Point defects in crystals that contain bromine: defect formation energy, outward shift of the neighbours and maximum shift of a host atom

The table below gives the defect formation energy, outward shift of the neighbours and maximum shift of a host atom of 6 point defects in crystals that contain bromine. I calculated all values with PET-OMAD-S in UPET 0.3.1.

| crystal | crystal structure | defect | defect formation energy (eV) | mean outward shift of neighbours (Å) | max. shift of a host atom (Å) |
|---|---|---|---|---|---|
| Cu4IBr3 | P-43m | Br vacancy, cell of 31 atoms | 1.86 | -0.93 | 0.93 |
| CsCaI2Br | Pmmm | Br-on-I antisite, cell of 30 atoms | -0.52 | -0.11 | 0.14 |
| Y2C2IBr | – | Br-on-I antisite, sheet, cell of 24 atoms | -0.66 | -0.01 | 0.01 |
| CsGeBr3 | R3m | Br vacancy, cell of 34 atoms | 1.95 | 0.07 | 0.25 |
| TlSbPBr | R3m | Tl-on-Sb antisite, cell of 28 atoms | 0.35 | 0.17 | 0.20 |
| Ca2CuBr2O2 | – | Ca vacancy, sheet, cell of 27 atoms | 6.15 | 0.19 | 0.23 |

Crystals with a higher defect formation energy mostly have a larger maximum shift of a host atom as well. The Ca vacancy in Ca2CuBr2O2 does not fit this tendency: its defect formation energy is higher than that of the Br vacancy in Cu4IBr3 (6.15 eV against 1.86 eV), yet its maximum shift of a host atom is smaller (0.23 Å against 0.93 Å). Among these crystals, the maximum shift of a host atom reaches its maximum of 0.93 Å for the Br vacancy in Cu4IBr3 and its minimum of 0.01 Å for the Br-on-I antisite in Y2C2IBr. All defects considered here are neutral. Their energies are given for atoms exchanged with the pure elements.